# Volume per atom and elastic constant C13 in a set of crystals that contain copper

Listed below are 17 crystals that contain copper together with their volume per atom and elastic constant C13, each obtained from a PET-OMat-S calculation in UPET 0.3.1.

```
crystal	structure	volume per atom (Å³)	C13 (GPa)
KCuWN2	P-4m2	17.005	25.1
InCu2Ag	P-3m1	16.584	73.3
CoCuPt2	R3m	13.805	124.8
InCuPd2	P3m1	16.414	92.2
Al2NiCu	P-6m2	13.014	78.8
Ni4CuAgSn2	P4/mmm	14.016	138.9
CoNi2Cu2	I4/mmm	11.193	147.3
InCuTe2	R-3m	25.223	45.5
Al2Cu	P4/mmm	16.256	65.2
CoNiCuPt	P4mm	12.390	153.0
Ga6CuPt	P-6m2	17.638	46.6
CoCu5	R-3m	13.988	99.5
TiNbAl2Cu4	P4/mmm	13.912	128.5
Nb2Cu3	I4/mmm	14.664	142.4
Al3NiCuRu	P4mm	12.990	119.6
Cu5W	P6_322	12.692	108.7
InCuAg2	I4/mmm	17.430	73.5
```

- Taken as a whole, the table suggests that a smaller volume per atom usually accompanies a higher elastic constant C13.
- Nb2Cu3 and Al2NiCu illustrate an exception: the elastic constant C13 of Nb2Cu3 (142.4 GPa) is higher than that of Al2NiCu (78.8 GPa), but the volume per atom of Nb2Cu3 (14.664 Å³) is larger than that of Al2NiCu (13.014 Å³).
- Ni4CuAgSn2 and Cu5W also run against the tendency, in that the higher elastic constant C13 belongs to Ni4CuAgSn2 (138.9 GPa, against 108.7 GPa for Cu5W), while the volume per atom of Ni4CuAgSn2, 14.016 Å³, is larger than the 12.692 Å³ found for Cu5W.
- At 25.223 Å³, the volume per atom of InCuTe2 exceeds that of every other entry, and at 11.193 Å³, the volume per atom of CoNi2Cu2 is below all the rest.
- The 4 crystals that contain indium have a mean volume per atom of 18.913 Å³, against 14.120 Å³ for the rest.

Some of the crystals considered exist only on paper, and calculations of this type give no indication of whether all of them can be made.